# Table of bulk modulus, longitudinal speed of sound and formation energy for crystals that contain nickel

For 6 crystals that contain nickel, bulk modulus, longitudinal speed of sound and formation energy were computed using MACE-MPA-0 in MACE, and the results are collected below. Unlike the other columns, the mean atomic mass needs no calculation, only the formula.

| crystal | mean atomic mass (u) | bulk modulus (GPa) | longitudinal speed of sound (km/s) | formation energy (eV/atom) |
|---|---|---|---|---|
| NiReBi (half-Heusler) | 151.3 | 123.50 | 3.2 | 0.954 |
| Cd3Ni2AgPtSn3 (Pm) | 111.4 | 76.00 | 3.4 | -0.132 |
| InNi3Bi (P-6m2) | 100.0 | 99.22 | 3.9 | 0.065 |
| Ni5Cu4Pd3Sn4 (Pmmm) | 83.9 | 138.36 | 4.6 | -0.176 |
| MnAl2Ni3 (I4/mmm) | 47.5 | 156.98 | 5.9 | -0.490 |
| NiRu2 (P-62m) | 86.9 | 279.85 | 6.4 | 0.112 |

Between NiReBi (3.2 km/s) and NiRu2 (6.4 km/s) lies the whole spread of longitudinal speed of sound in this table. The longitudinal speed of sound mostly runs against the mean atomic mass here, with some exceptions. NiRu2 and Ni5Cu4Pd3Sn4 go against this: NiRu2 has the higher mean atomic mass (86.9 u against 83.9 u), yet its longitudinal speed of sound is higher, 6.4 km/s against 4.6 km/s.